## The degree of spin polarisation near the Fermi level, Fermi velocity and net spin moment per atom of crystals of the CsCl type, as calculated

All values in the table come from optB86b-vdW calculations in VASP, and they cover the degree of spin polarisation near the Fermi level, Fermi velocity and net spin moment per atom of 8 crystals of the CsCl type.

| crystal | degree of spin polarisation (%) | mean Fermi velocity (×10⁵ m/s) | net moment per atom (μB) |
|---|---|---|---|
| MnPt | 42.5 | 5.77 | 2.220 |
| FeCo | 68.8 | 3.17 | 2.211 |
| MnFe | 51.6 | 3.07 | 1.524 |
| MnZn | 45.8 | 2.96 | 1.397 |
| ZnFe | 50.4 | 2.83 | 0.982 |
| FePd | 86.0 | 2.75 | 1.685 |
| MnAl | 82.5 | 2.66 | 0.929 |
| FeNi | 82.8 | 2.38 | 1.694 |

Broadly speaking, a crystal with a higher degree of spin polarisation near the Fermi level has a lower Fermi velocity, but the pattern is not strict. Against this, FeCo has a higher degree of spin polarisation near the Fermi level than MnZn (68.8 % against 45.8 %), while its Fermi velocity is higher: 3.17 ×10⁵ m/s against 2.96 ×10⁵ m/s. The 5 crystals that contain iron have a mean Fermi velocity of 2.84 ×10⁵ m/s, and the others one of 3.80 ×10⁵ m/s.